### Calculated electron affinity, minimum direct gap and surface energy for films with (110) faces

For 16 films with (110) faces I calculated the electron affinity, minimum direct gap and surface energy with PBE, using CP2K 2026.2, and collected the results below.

```
crystal	crystal structure	film	electron affinity (eV)	minimum direct gap (eV)	surface energy (J/m²)
HfC(110)	zinc blende	14.3 Å	2.9	0.404	1.98
BAs(110)	zinc blende	8.5 Å	4.7	1.385	1.45
ScAlN2(110)	P4/mmm	4.3 Å	2.5	1.096	1.08
Y2Si2O7(110)	C2/m	5.4 Å	2.5	3.700	1.04
Sc2InN3(110)	I4/mmm	6.9 Å	3.0	1.164	0.94
Mg3ZnO4(110)	P4/mmm	10.7 Å	2.5	2.742	0.82
In2Ge2O7(110)	C2/m	5.3 Å	5.9	1.578	0.82
LaH3(110)	Fm-3m	5.9 Å	1.9	1.037	0.78
TiO2(110)	P4_2/mnm	9.7 Å	6.1	1.325	0.70
GaAs(110)	zinc blende	18.3 Å	4.2	0.603	0.57
LaNO4(110)	I4_1/amd	7.5 Å	3.0	2.943	0.49
InAs(110)	zinc blende	6.6 Å	4.4	0.834	0.48
ReMoTe2S2(110)	Imm2	10.2 Å	4.4	0.333	0.44
LiGaTe2(110)	I-42d	6.8 Å	3.4	1.789	0.32
ZnTe(110)	zinc blende	13.1 Å	3.5	1.653	0.24
RbKCl2(110)	P4/mmm	13.1 Å	1.3	4.761	0.11
```

Surface energy and minimum direct gap show no clear connection in this set of crystals. HfC(110) has the highest surface energy in the table at 1.98 J/m², and RbKCl2(110) the lowest at 0.11 J/m².